The table lists the minimum optical phonon frequency, density and formation energy of 6 crystals that contain indium, calculated with SevenNet-l3i5+D3(BJ) in SevenNet.

| crystal | structure | min. optical phonon at Γ (cm⁻¹) | density (g/cm³) | formation energy (eV/atom) |
|---|---|---|---|---|
| AlInO3 | Cm | 91 | 5.6 | -2.209 |
| MgGaInO4 | R3m | 96 | 5.5 | -2.085 |
| GaIn5Se5S | P3m1 | 14 | 5.2 | -0.505 |
| GaInTe2 | P6_3mc | 16 | 5.6 | -0.266 |
| Ga2InSb3 | P6_3mc | 20 | 5.6 | -0.052 |
| GaIn2Se2S | Cm | 33 | 5.0 | -0.539 |

The minimum optical phonon frequency ranges from 14 cm⁻¹ for GaIn5Se5S to 96 cm⁻¹ for MgGaInO4. The minimum optical phonon frequency and the formation energy tend to move in opposite directions: a higher minimum optical phonon frequency usually goes with a lower formation energy. Ga2InSb3 goes against this tendency: its minimum optical phonon frequency is higher than that of GaIn5Se5S (20 cm⁻¹ against 14 cm⁻¹), yet its formation energy is higher (-0.052 eV/atom against -0.505 eV/atom).